This table gives minimum direct gap and density for 7 crystals that contain calcium. None of these values are measured. They come from PBE calculations carried out in the unnamed plane-wave code.

| crystal | structure | minimum direct gap (eV) | density (g/cm³) |
|---|---|---|---|
| CaSO4 | Pmn2_1 | 5.95 | 2.739 |
| Sr2CaCl6 | I4/mmm | 4.46 | 2.638 |
| Sr3CaNb2O9 | P-3m1 | 3.02 | 4.804 |
| CaGa4O7 | C2/c | 2.53 | 4.250 |
| Ca4P2O | I4/mmm | 1.49 | 2.584 |
| CaCo2O4 | Pmmn | 0.97 | 4.804 |
| Ca3BiP | P-6m2 | 0.18 | 3.252 |

CaSO4 has the largest minimum direct gap in the table (5.95 eV), and Ca3BiP the smallest (0.18 eV). For this set of crystals, the density does not follow the minimum direct gap in any obvious way. With PBE, calculated volumes are usually a little larger than measured, and the densities correspondingly a little too low.